The table below lists the mean nearest-neighbour distance and surface energy of 11 films that contain silicon, which we calculate with PET-OMAD-S in UPET.

```
crystal          crystal structure    film  mean nearest-neighbour distance (Å)  surface energy (J/m²)
MgGa2SiN4(100)               I-42m   9.1 Å                                 1.82                    3.2
TiTa2Si6(001)                 C222   6.6 Å                                 2.55                    2.4
NbW2Si6(001)                  Fmmm  20.5 Å                                 2.59                    2.3
CoSi(001)                    P2_13   6.6 Å                                 2.28                    2.2
TiTaSi4(100)                  Amm2   3.6 Å                                 2.48                    2.2
ZrPtSi(110)           half-Heusler  10.7 Å                                 2.55                    2.1
HfTiSi2(010)                P2_1/m   7.4 Å                                 2.50                    2.1
TiTaSi2Ge2(100)                 C2   8.6 Å                                 2.57                    1.8
Pd2SiGe(010)                Pmc2_1  12.5 Å                                 2.43                    1.7
Si2C(010)                     C2/m   8.1 Å                                 1.75                    1.5
CaPd2Si2(100)               I4/mmm   8.3 Å                                 2.51                    1.2
```

The mean nearest-neighbour distance is largest for NbW2Si6(001), at 2.59 Å, and smallest for Si2C(010), at 1.75 Å. We find no clear connection between the mean nearest-neighbour distance and the surface energy of these crystals.